**Density of states near the Fermi level and work function in films with (110) faces**

Calculations with r2SCAN in the unnamed plane-wave code gave the density of states near the Fermi level and work function of 16 films with (110) faces. The table shows the results. All structures were first relaxed with PBEsol. The calculations here used those structures.

```
crystal	crystal structure	film	DOS within 0.2 eV of the Fermi level (states/eV per atom)	work function (eV)
CoNiPd2(110)	–	8 Å, Co at the surface	1.13	4.8
FeCo2Ni3(110)	P4mm	5.2 Å	0.88	4.6
FeCo2Pt(110)	Pmmm	4.2 Å	0.79	5.0
CoNiCu(110)	I4mm	8.7 Å	0.79	4.6
AlCoCu(110)	I4mm	8.0 Å	0.62	4.8
TiTaC(110)	Imma	6.5 Å	0.57	4.0
Mn2NiPd(110)	–	8 Å, Mn at the surface	0.54	4.5
Al6Co5Cu5Sn4(110)	–	10 Å, Sn at the surface	0.53	4.1
ZrTi2N3(110)	I4/mmm	4.4 Å	0.50	2.4
TiNbGe4(110)	F222	6.5 Å	0.48	4.5
SrAg2(110)	Imma	6.0 Å	0.37	3.2
NbNiSi(110)	half-Heusler	9.9 Å	0.36	4.6
Nb4CrN5(110)	I4/mmm	8.6 Å	0.36	3.0
Th3B2C3(110)	P2/m	10.4 Å	0.30	2.5
InPb4Te5(110)	I4/mmm	6.4 Å	0.18	4.3
ZrHf4C5(110)	C2/m	12.3 Å	0.17	3.7
```

The density of states near the Fermi level is highest for CoNiPd2(110), at 1.13 states/eV per atom. It is lowest for ZrHf4C5(110), at 0.17 states/eV per atom. Crystals with a larger work function mostly have a higher density of states near the Fermi level as well. An exception is NbNiSi(110). Its work function of 4.6 eV is larger than the 4.0 eV of TiTaC(110). Its density of states near the Fermi level of 0.36 states/eV per atom is lower than the 0.57 states/eV per atom of TiTaC(110). The mean density of states near the Fermi level is 0.79 states/eV per atom for the 6 crystals that contain cobalt. It is 0.38 states/eV per atom for the remaining ones.